### Maximum zone-centre phonon frequency without LO shift, Young's modulus and elastic constant C13 across crystals of space group P-6m2 that contain germanium

Table of maximum zone-centre phonon frequency without LO shift, Young's modulus and elastic constant C13 for 10 crystals of space group P-6m2 that contain germanium. The calculations were done in SevenNet with SevenNet-l3i5.

```
crystal      max. phonon at Γ, no LO shift (cm⁻¹)  Young's modulus (GPa)  C13 (GPa)
MgCo4Ge                                    367.23                 145.26         67
In2CdGeO6                                  712.89                  83.64         71
LuFe6Si3Ge3                                397.06                 190.91         76
Pd4GePb                                    191.97                  36.77         98
HfPd4Ge                                    196.84                  36.67        102
TiPd4Ge                                    219.77                  45.15        102
ZrCo6Si3Ge3                                424.55                 209.95        111
Sc2ZnGeN4                                  519.10                 105.21        121
Ni4Si3Ge3                                  320.82                  65.67        126
Ir6GePb                                    156.71                  50.54        184
```

The maximum zone-centre phonon frequency without LO shift of In2CdGeO6 is highest in the table at 712.89 cm⁻¹, while that of Ir6GePb is lowest at 156.71 cm⁻¹. On the whole, crystals with a higher maximum zone-centre phonon frequency without LO shift also have a higher Young's modulus, though not every pair follows this. Compare In2CdGeO6 with LuFe6Si3Ge3: maximum zone-centre phonon frequency without LO shift is 712.89 cm⁻¹ and 397.06 cm⁻¹, Young's modulus is 83.64 GPa and 190.91 GPa. So In2CdGeO6 has the higher maximum zone-centre phonon frequency without LO shift but the lower Young's modulus. Among the crystals, 3 contain palladium. Their mean maximum zone-centre phonon frequency without LO shift is 202.86 cm⁻¹, against 414.05 cm⁻¹ for the remaining ones.